This brief covers 10 crystals that contain nitrogen. Their mean nearest-neighbour distance, density and shear modulus were calculated with PET-MAD-S 1.6, run in UPET. The mean atomic mass is fixed by the formula and does not depend on the calculations.

```
crystal       structure  mean nearest-neighbour distance (Å)  mean atomic mass (u)  density (g/cm³)  shear modulus (GPa)
ZrTaN2             C2/m                                2.222                 75.05             11.1                180.9
ZrHfTi2N4          Pmm2                                2.185                 52.68              8.2                180.7
TiTaCN               Cm                                2.148                 63.71             10.1                160.6
Nb2V2CN3             Cm                                2.066                 42.72              7.1                115.1
Si4GePbN8            Pm                                1.777                 36.02              5.0                 78.9
AlGa3P2N2          Cmm2                                2.075                 40.76              4.4                 68.3
Al3AsN2            P3m1                                1.983                 30.65              3.7                 59.9
YAlIn2N4             Cm                                2.040                 50.19              5.7                 51.4
Al2Ga4Sb2PN3         Pm                                2.075                 54.11              4.8                 33.8
Li5GaTeN2        P4/mmm                                2.114                 28.89              3.0                 24.4
```

The highest shear modulus belongs to ZrTaN2 and the lowest shear modulus to Li5GaTeN2. Where the density is higher, the shear modulus is mostly higher too.

Compare YAlIn2N4 with AlGa3P2N2: the density is 5.7 g/cm³ against 4.4 g/cm³, so higher for YAlIn2N4, while the shear modulus of YAlIn2N4 is lower, 51.4 GPa against 68.3 GPa. Splitting the table, the 3 crystals that contain gallium give a mean shear modulus of 42.2 GPa, and the rest give 118.2 GPa.